Results for point defects in crystals that contain iridium: density of states near the Fermi level, change in volume per atom and distance to the site's neighbours

We calculate density of states near the Fermi level, change in volume per atom and distance to the site's neighbours for 12 point defects in crystals that contain iridium with r2SCAN+rVV10, using the unnamed code, and list them below.

| crystal | crystal structure | defect | DOS within 0.4 eV of the Fermi level (states/eV per atom) | change in volume (%) | mean distance to neighbours (Å) |
|---|---|---|---|---|---|
| Ir3W | P6_3/mmc | Ni-doped, cell of 24 atoms | 0.57 | −0.845 | 2.70 |
| Ti2Al2Cu2PtIr | P-4m2 | Si-doped, cell of 32 atoms | 0.46 | −0.447 | 2.60 |
| CrIr3 | Cu3Au type | Mo-doped, cell of 32 atoms | 0.68 | 0.686 | 2.70 |
| La8Pt5Ir | I-4 | 12.5% Hf | 0.75 | −3.149 | 2.77 |
| VIr3 | Cu3Au type | Ru-doped, cell of 32 atoms | 0.58 | −0.116 | 2.68 |
| NiIr2RuSi8 | Cmmm | Zn-doped, cell of 24 atoms | 0.25 | 0.734 | 2.50 |
| Ti2Al2NiCu2Ir | P-4m2 | Cd-doped, cell of 32 atoms | 0.52 | 2.055 | 2.66 |
| ScIrAs | P-62m | 11.1% S | 0.37 | 0.383 | 2.63 |
| Nb3Ir | Pm-3n | Co-doped, cell of 32 atoms | 0.72 | −0.595 | 2.85 |
| V3Ir | Pm-3n | 25% Pt | 0.83 | 0.426 | 2.67 |
| Ni3IrSi3Ge | Pm | 16.7% Sb | 0.30 | 4.884 | 2.62 |
| NbIr | P4/mmm | Hf-doped, cell of 32 atoms | 0.78 | 0.551 | 2.86 |

- The density of states near the Fermi level ranges from 0.25 states/eV per atom for Zn-doped NiIr2RuSi8 to 0.83 states/eV per atom for V3Ir with 25% Pt.
- A larger distance to the site's neighbours mostly goes with a higher density of states near the Fermi level.
- Compare Co-doped Nb3Ir with V3Ir with 25% Pt: the distance to the site's neighbours of Co-doped Nb3Ir is larger at 2.85 Å (against 2.67 Å), but its density of states near the Fermi level of 0.72 states/eV per atom is lower than the 0.83 states/eV per atom of V3Ir with 25% Pt.
- Of the crystals listed, 3 contain nickel. Their mean density of states near the Fermi level is 0.36 states/eV per atom, that of the others 0.64 states/eV per atom.
- The density of states near the Fermi level of Ru-doped VIr3, 0.58 states/eV per atom, differs clearly from that of V3Ir with 25% Pt, 0.83 states/eV per atom, although their distances to the site's neighbours are close (2.68 Å and 2.67 Å).